Values of maximum shift of a host atom and outward shift of the neighbours across point defects in crystals that contain arsenic

We ran PBEsol calculations in VASP 6.6.1 on 13 point defects in crystals that contain arsenic and collected their maximum shift of a host atom and outward shift of the neighbours in the table below.

<table>
<tr><th>crystal</th><th>crystal structure</th><th>defect</th><th>max. shift of a host atom (Å)</th><th>mean outward shift of neighbours (Å)</th></tr>
<tr><td>Al3In3AsP5</td><td>P3m1</td><td>In-on-Al antisite (site 3 of 3), cell of 36 atoms</td><td>0.17</td><td>0.140</td></tr>
<tr><td>Ca2Y2As2C</td><td>P-6m2</td><td>C vacancy, cell of 27 atoms</td><td>0.17</td><td>0.135</td></tr>
<tr><td>Ga2AsP</td><td>R3m</td><td>Ga-on-P antisite (site 1 of 2), cell of 32 atoms</td><td>0.08</td><td>0.066</td></tr>
<tr><td>AlGa4AsP4</td><td>Cm</td><td>As-on-P antisite (site 1 of 4), cell of 30 atoms</td><td>0.07</td><td>0.065</td></tr>
<tr><td>SnAs</td><td>rock salt</td><td>As vacancy, cell of 31 atoms</td><td>0.01</td><td>0.001</td></tr>
<tr><td>NaZnAs</td><td>P4/nmm</td><td>Zn vacancy, cell of 23 atoms</td><td>0.13</td><td>-0.011</td></tr>
<tr><td>Al3Ga2InAs6</td><td>Pm</td><td>As vacancy (site 3 of 6), cell of 23 atoms</td><td>0.81</td><td>-0.151</td></tr>
<tr><td>In4Sb2AsP</td><td>R3m</td><td>P-on-Sb antisite (site 2 of 2), cell of 32 atoms</td><td>0.20</td><td>-0.184</td></tr>
<tr><td>AlGa3AsP3</td><td>R3m</td><td>As vacancy, cell of 31 atoms</td><td>0.19</td><td>-0.186</td></tr>
<tr><td>AlIn2SbAs2</td><td>P3m1</td><td>In vacancy (next to 4 As), cell of 23 atoms</td><td>0.38</td><td>-0.334</td></tr>
<tr><td>In5Sb2As3</td><td>R3m</td><td>As vacancy (site 3 of 3), cell of 29 atoms</td><td>1.14</td><td>-0.382</td></tr>
<tr><td>In7As2P5</td><td>C2</td><td>In vacancy (site 2 of 4), cell of 27 atoms</td><td>0.55</td><td>-0.394</td></tr>
<tr><td>Sr4Au4Bi2AsP</td><td>Imm2</td><td>Bi vacancy, cell of 23 atoms</td><td>1.01</td><td>-0.994</td></tr>
</table>

There is a rough trend in the table: a larger outward shift of the neighbours mostly comes with a smaller maximum shift of a host atom. An exception to watch for is the In-on-Al antisite in Al3In3AsP5. Its outward shift of the neighbours of 0.140 Å is above the 0.001 Å of the As vacancy in SnAs, and still its maximum shift of a host atom (0.17 Å) is larger than that of the As vacancy in SnAs (0.01 Å).

The C vacancy in Ca2Y2As2C and the As-on-P antisite in AlGa4AsP4 likewise do not follow the tendency. Although the C vacancy in Ca2Y2As2C has the larger outward shift of the neighbours of the two (0.135 Å versus 0.065 Å), the C vacancy in Ca2Y2As2C has a larger maximum shift of a host atom, with 0.17 Å versus 0.07 Å for the As-on-P antisite in AlGa4AsP4. The largest outward shift of the neighbours belongs to the In-on-Al antisite in Al3In3AsP5, with 0.140 Å, and the smallest outward shift of the neighbours to the Bi vacancy in Sr4Au4Bi2AsP, with -0.994 Å.